## Results for nitrogen vacancies in crystals that contain nitrogen: maximum atomic spin moment and gap between filled and empty levels

Calculations with PBEsol in SIESTA 5.4.2 gave the maximum atomic spin moment and gap between filled and empty levels of 7 nitrogen vacancies in crystals that contain nitrogen, which are listed in the table. The calculations used structures relaxed beforehand with PBE.

| crystal | crystal structure | defect | max. spin moment of an atom (μB) | gap between filled and empty levels (eV) |
|---|---|---|---|---|
| Si3N4 | I-43d | N vacancy, cell of 27 atoms | 0.20 | 0.000 |
| Si2GeN4 | Cc | N vacancy (site 3 of 4), cell of 27 atoms | 0.28 | 0.040 |
| Ge3N4 | P6_3/m | N vacancy (site 1 of 2), cell of 41 atoms | 0.15 | 0.000 |
| AlN | rock salt | N vacancy, cell of 31 atoms | 0.10 | 0.000 |
| MgZnSi2N4 | P2_1 | N vacancy (site 1 of 4), cell of 31 atoms | 0.27 | 0.333 |
| Hf3Si3N8 | R3 | N vacancy (next to 2 Si), cell of 27 atoms | 0.22 | 0.207 |
| Si5GeN8 | I-4 | N vacancy (next to 1 Ge and 2 Si), cell of 27 atoms | 0.32 | 0.156 |

Where the maximum atomic spin moment was larger, the gap between filled and empty levels was usually larger too. An exception appeared between the N vacancy in Si2GeN4 and the N vacancy in Hf3Si3N8. The maximum atomic spin moment was 0.28 μB for the N vacancy in Si2GeN4 and 0.22 μB for the N vacancy in Hf3Si3N8, but the gap between filled and empty levels was 0.040 eV and 0.207 eV, so the gap between filled and empty levels of the N vacancy in Si2GeN4 was smaller.